### Calculated elastic constant C44, minimum direct gap, elastic constant C12 and Poisson's ratio of crystals of three elements

The following table gives elastic constant C44, minimum direct gap, elastic constant C12 and Poisson's ratio for 9 crystals of three elements. These are calculated values, obtained with CP2K at the PBE+D3(BJ) level.

| crystal | structure | C44 (GPa) | minimum direct gap (eV) | C12 (GPa) | Poisson's ratio |
|---|---|---|---|---|---|
| InAlN2 | P-4m2 | 107.8 | 1.134 | 55.0 | 0.29 |
| B4PN3 | P-43m | 310.6 | 1.790 | 132.1 | 0.13 |
| ZnHgS2 | R3m | 18.7 | 0.385 | 46.2 | 0.35 |
| CsRbCl2 | P4/mmm | 8.3 | 4.903 | 15.2 | 0.25 |
| LiAgSe | half-Heusler | 18.9 | 0.281 | 45.1 | 0.36 |
| CsPbCl3 | cubic perovskite | 5.4 | 1.993 | 7.6 | 0.31 |
| CsPbI3 | cubic perovskite | 4.2 | 1.066 | 5.0 | 0.30 |
| Cd3SeS2 | I-4m2 | 22.2 | 0.846 | 35.8 | 0.38 |
| LiInTe2 | I-42d | 17.6 | 1.474 | 23.5 | 0.32 |

A larger minimum direct gap tends to go with a lower Poisson's ratio, although not in every case. CsPbCl3 and InAlN2 are an exception: the minimum direct gap of CsPbCl3 is larger (1.993 eV against 1.134 eV), but its Poisson's ratio of 0.31 is higher than that of InAlN2 (0.29).